### Calculated ionisation energy and minimum direct gap of films with (110) faces

Listed here are 12 films with (110) faces with their ionisation energy and minimum direct gap. The values were calculated with HSE06, using VASP 6.6.1. Before these calculations, the structures were relaxed with PBEsol.

| crystal | crystal structure | film | ionisation energy (eV) | minimum direct gap (eV) |
|---|---|---|---|---|
| CsCl(110) | rock salt | 4.9 Å | 6.606 | 5.54 |
| CuCl(110) | zinc blende | 7.5 Å | 6.468 | 3.07 |
| SrCaPBr(110) | – | 9 Å, Ca at the surface | 3.660 | 1.32 |
| BN(110) | zinc blende | 6.4 Å | 7.471 | 4.01 |
| LiH(110) | rock salt | 9.9 Å | 4.923 | 3.95 |
| Ga2Cu2Te3Se(110) | – | 8 Å, Se at the surface | 5.455 | 1.87 |
| Al3Sb2P(110) | Cmc2_1 | 12.5 Å | 5.567 | 1.94 |
| Mg3HF5(110) | – | 10 Å, H at the surface | 6.644 | 6.17 |
| Na2Mg2SbAs(110) | Pmma | 6.7 Å | 4.605 | 1.21 |
| BeSe(110) | zinc blende | 7.3 Å | 6.637 | 4.05 |
| ZnS(110) | zinc blende | 7.6 Å | 6.768 | 3.72 |
| GaAgSe2(110) | I-42d | 8.4 Å | 6.306 | 2.38 |

A larger minimum direct gap generally goes with a higher ionisation energy in this table, with some exceptions. The tendency does not hold for CsCl(110) and ZnS(110). With a minimum direct gap of 5.54 eV, CsCl(110) exceeds ZnS(110) (3.72 eV), while its ionisation energy of 6.606 eV is lower than the 6.768 eV of ZnS(110).

Another exception concerns LiH(110) and GaAgSe2(110). Of the two, LiH(110) has the larger minimum direct gap, 3.95 eV as opposed to 2.38 eV, whereas its ionisation energy is lower: 4.923 eV for LiH(110) and 6.306 eV for GaAgSe2(110). Of the crystals listed, Mg3HF5(110) has the largest minimum direct gap, at 6.17 eV, and Na2Mg2SbAs(110) the smallest, at 1.21 eV. The minimum direct gaps of BN(110) and LiH(110), 4.01 eV and 3.95 eV, are nearly equal, whereas their ionisation energies, 7.471 eV and 4.923 eV, are distinctly apart.